### Table of band gaps for crystals of space group C222 that contain oxygen

My calculations with r2SCAN in the unnamed code gave the band gaps of the 7 crystals of space group C222 that contain oxygen shown in the table. Before these calculations, I had relaxed the crystal structures with PBE. The mean atomic mass follows from the formula of each crystal and was not obtained from the calculations.

```
crystal	band gap (eV)	mean atomic mass (u)
ZrHfNb2O8	0.0	48.6
ZrTi2VO8	0.4	30.5
ZrHfTi2O8	2.6	41.1
ZrTi3O8	2.6	30.2
ZrHfGe2O8	3.3	45.2
ZrHfSi2O8	4.1	37.8
Zr3HfO8	4.5	48.3
```

Of all the crystals in the table, Zr3HfO8 has the largest band gap (4.5 eV) and ZrHfNb2O8 the smallest (0.0 eV). I could not find any clear relation between the band gap and the mean atomic mass in this table.

Whether all of these crystals can be made is not something calculations of this kind can show, and some are known only on paper.